Mean nearest-neighbour distance, density and band gap for a set of crystals that contain fluorine

The following table gathers 9 crystals that contain fluorine, together with their mean nearest-neighbour distance, density and band gap as calculated at the PBE level in VASP 6.6.1.

| crystal | mean nearest-neighbour distance (Å) | density (g/cm³) | band gap (eV) |
|---|---|---|---|
| LiNbF6 (R-3) | 1.933 | 2.9 | 5.3 |
| ZnWF6 (R-3) | 1.998 | 5.3 | 0.0 |
| BaPtF6 (R-3) | 2.051 | 5.1 | 2.5 |
| PdF2 (P4_2/mnm) | 2.120 | 5.7 | 0.0 |
| CaF2 (Pnma) | 2.338 | 3.3 | 7.5 |
| Cs2InTlF6 (Fm-3m) | 2.434 | 5.2 | 4.0 |
| SrF2 (Pmc2_1) | 2.441 | 3.9 | 6.0 |
| Cs2ZrCl2F4 (P4/mmm) | 2.562 | 3.4 | 0.0 |
| Ag2BrF (R-3m) | 2.639 | 6.7 | 0.0 |

There is a general tendency in the table for the band gap to decrease as the density increases. Contrary to this tendency, Cs2InTlF6 has a higher density than Cs2ZrCl2F4 (5.2 g/cm³ against 3.4 g/cm³), while its band gap is larger (4.0 eV against 0.0 eV). In density, ZnWF6 and Cs2InTlF6 hardly differ (5.3 g/cm³ against 5.2 g/cm³). In band gap, however, they do: 0.0 eV for ZnWF6, 4.0 eV for Cs2InTlF6.